# Mean nearest-neighbour distance and density for a set of crystals of two elements

Listed are 12 crystals of two elements together with their mean nearest-neighbour distance and density. The values were calculated in VASP 6.6.1 with r2SCAN+rVV10. Unlike the other columns, the mean atomic mass is obtained from the formula alone and not from the calculations.

| crystal | mean nearest-neighbour distance (Å) | mean atomic mass (u) | density (g/cm³) |
|---|---|---|---|
| TiPt3 (Cu3Au type) | 2.7685 | 158.3 | 17.52 |
| AgW2 (Fmmm) | 2.6965 | 158.5 | 16.41 |
| WMo (P4/mmm) | 2.6461 | 139.9 | 14.41 |
| GePb (P3m1) | 2.8038 | 139.9 | 8.55 |
| LaBi (rock salt) | 3.3176 | 173.9 | 7.91 |
| Ag2O (Pn-3m) | 2.0474 | 77.2 | 7.28 |
| TaS2 (R-3m) | 2.4684 | 81.7 | 6.81 |
| InS (P-6m2) | 2.5224 | 73.4 | 4.64 |
| ZnS (zinc blende) | 2.3246 | 48.7 | 4.18 |
| Al2Cu (antifluorite) | 2.4781 | 39.2 | 4.16 |
| MgGe2 (rutile) | 2.3811 | 56.5 | 3.74 |
| CaO (rock salt) | 2.3973 | 28.0 | 3.38 |

Taken as a whole, the data suggest that a higher density is usually accompanied by a higher mean atomic mass. An exception is TiPt3 compared with LaBi: its density is higher, 17.52 g/cm³ against 7.91 g/cm³, yet its mean atomic mass, 158.3 u, is lower than the 173.9 u of LaBi. The lower density of LaBi compared with TiPt3 comes from its volume per atom, 36.5 Å³ as opposed to 15.0 Å³, which more than offsets the greater mass of its atoms. The highest density in the table belongs to TiPt3 (17.52 g/cm³), the lowest to CaO (3.38 g/cm³).